### Crystals of two elements, volume per atom and Fermi velocity

The table lists volume per atom and Fermi velocity for 14 crystals of two elements, calculated with PBEsol in VASP. Mean atomic mass is fixed by the formula and is not a calculated quantity.

\begin{tabular}{lrrrr}
\hline
crystal & structure & mean atomic mass (u) & volume per atom (Å³) & mean Fermi velocity (×10⁵ m/s) \\
\hline
AsTe & P6\_3/mmc & 101.26 & 30.702 & 5.9 \\
NaBi & NiAs type & 115.98 & 29.711 & 4.1 \\
InSe & CsCl type & 96.90 & 22.554 & 8.0 \\
PtTe & rock salt & 161.34 & 20.841 & 11.3 \\
Hf2Ag & I4/mmm & 154.95 & 19.828 & 4.7 \\
TaHg3 & Cu3Au type & 195.68 & 19.419 & 6.3 \\
AgHg & CsCl type & 154.23 & 18.845 & 12.9 \\
InAg3 & I4/mmm & 109.61 & 17.723 & 12.7 \\
Ta2Nb & P-3m1 & 151.60 & 17.614 & 3.9 \\
TaGe & I-4m2 & 126.79 & 17.486 & 5.8 \\
AgW & R-3m & 145.86 & 15.993 & 5.9 \\
RhAs & NiAs type & 88.92 & 15.880 & 5.9 \\
PdO & wurtzite & 61.21 & 11.930 & 3.1 \\
ZrC2 & P6/mmm & 38.42 & 9.412 & 8.6 \\
\hline
\end{tabular}

Mean atomic mass and Fermi velocity show no clear relation in this table.